Calculated values, PBEsol in Quantum ESPRESSO 7.5: net spin moment per atom and density for 13 crystals of space group Pmmm, one row per crystal. The mean atomic mass is fixed by the formula, so it is not part of the calculated results.

```
crystal      net moment per atom (μB)  density (g/cm³)  mean atomic mass (u)
TiNbV2O8                         0.23             4.94                    31
SrCaCo2O5                        0.56             5.21                    36
MnAl4Co2Ni                       0.11             6.09                    42
Mn2AlCu                          1.36             6.72                    50
AlFe2Cu                          1.12             7.14                    51
CoNi2Mo                          0.00             9.84                    68
Hf3VN4                           0.18            12.32                    80
Fe2CoNi3Pt2                      1.31            12.82                    92
FeCoNiPt                         1.40            12.83                    92
CoNi2Pt                          0.88            13.17                    93
Ni3Au                            0.44            12.78                    93
TaCoAgRu                         0.19            13.23                   112
MnFePt2                          0.00            15.31                   125
```

I checked whether the mean atomic mass tracks the net spin moment per atom, and in this set it does not in any clear way. Mean net spin moment per atom: 0.96 μB over the 4 crystals that contain iron, 0.44 μB over all others.